What you see in the table are the minimum direct gap, ionisation energy and electron affinity of 7 films that contain oxygen, calculated with BLYP using VASP. We took the structures as relaxed with PBE and did not relax them again.

| crystal | crystal structure | film | minimum direct gap (eV) | ionisation energy (eV) | electron affinity (eV) |
|---|---|---|---|---|---|
| CO2(001) | P4_12_12 | 7.1 Å | 5.62 | 9.1 | 3.65 |
| HfGeO4(100) | Cmmm | 16.5 Å | 0.94 | 7.6 | 6.69 |
| AgReO4(001) | I4_1/a | 8.7 Å | 2.46 | 7.4 | 5.01 |
| In2Ge2O7(110) | C2/m | 15.9 Å | 1.63 | 7.3 | 5.80 |
| SiO2(100) | P4_12_12 | 10.2 Å | 2.24 | 7.0 | 4.73 |
| ZrO2(100) | Pca2_1 | 10.6 Å | 3.74 | 7.0 | 3.21 |
| MgZnO2(11-20) | P3m1 | 9.9 Å | 2.14 | 5.6 | 3.49 |

If you sort by minimum direct gap, the electron affinity tends to drop as you go along. It is a tendency, not a strict rule. One pair that breaks the pattern is AgReO4(001) and MgZnO2(11-20). The minimum direct gap of AgReO4(001) is 2.46 eV and that of MgZnO2(11-20) is 2.14 eV, yet the electron affinity of AgReO4(001), 5.01 eV, is larger than the 3.49 eV of MgZnO2(11-20). The electron affinity is largest for HfGeO4(100) (6.69 eV) and smallest for ZrO2(100) (3.21 eV).